### Crystals of space group P-3m1: mean nearest-neighbour distance, minimum optical phonon frequency and density

The table lists 9 crystals of space group P-3m1. For each crystal it gives the mean nearest-neighbour distance, minimum optical phonon frequency and density. All values were calculated with PET-OMAD-S in UPET 0.3.1.

```
crystal   mean nearest-neighbour distance (Å)  min. optical phonon at Γ (cm⁻¹)  density (g/cm³)
TaMoN2                                   2.19                           156.27           12.394
Hf2TiC3                                  2.24                           115.70           10.631
In3Ni2                                   2.61                           108.51            8.834
Ti3WN4                                   2.13                           111.59            8.294
Ga3Cu2                                   2.47                            76.18            7.492
Cd5PbSe6                                 2.83                            28.70            7.393
SiGe3                                    2.42                            51.48            4.649
Y3Mg2In                                  3.19                            69.68            4.574
Mg3As2                                   2.66                           108.68            3.526
```

The mean nearest-neighbour distance mostly falls as the minimum optical phonon frequency grows. A few crystals may break this pattern. Compare Mg3As2 with SiGe3. The minimum optical phonon frequency is higher for Mg3As2, at 108.68 cm⁻¹ against 51.48 cm⁻¹. The mean nearest-neighbour distance of Mg3As2, 2.66 Å, is nevertheless larger than that of SiGe3, 2.42 Å. TaMoN2 has the highest minimum optical phonon frequency in the table, at 156.27 cm⁻¹. Cd5PbSe6 has the lowest, at 28.70 cm⁻¹.